The table lists 9 crystals of space group P2/m that contain oxygen together with their density, lattice parameter b, lattice parameter c and volume per atom, calculated with PET-MAD-S 1.6+D3(BJ) in UPET 0.3.1.

| crystal | density (g/cm³) | b (Å) | c (Å) | volume per atom (Å³) |
|---|---|---|---|---|
| Si3GeO8 | 4.866 | 2.7157 | 8.4767 | 8.101 |
| HfSi3O8 | 6.117 | 2.8036 | 8.7734 | 8.839 |
| ZrSi3O8 | 4.714 | 2.8117 | 8.8064 | 8.908 |
| SiGe3O8 | 5.841 | 2.8178 | 8.6987 | 8.860 |
| Ti3SiO8 | 4.296 | 2.8688 | 9.0216 | 9.653 |
| SiSn3O8 | 6.502 | 3.0866 | 9.2584 | 10.901 |
| Hf3SiO8 | 8.499 | 3.1128 | 9.3630 | 11.259 |
| GaAgH4O4 | 4.522 | 3.1334 | 6.3567 | 9.019 |
| Zr3SiO8 | 5.173 | 3.1418 | 9.4357 | 11.497 |

With respect to the volume per atom, the extremes are Zr3SiO8 at 11.497 Å³ and Si3GeO8 at 8.101 Å³. Crystals with a larger volume per atom tend to have a larger lattice parameter b as well. A counterexample is provided by SiSn3O8 and GaAgH4O4. The volume per atom is 10.901 Å³ for SiSn3O8 and 9.019 Å³ for GaAgH4O4, so that of SiSn3O8 is larger. The lattice parameter b is 3.0866 Å for SiSn3O8 and 3.1334 Å for GaAgH4O4, so that of SiSn3O8 is smaller.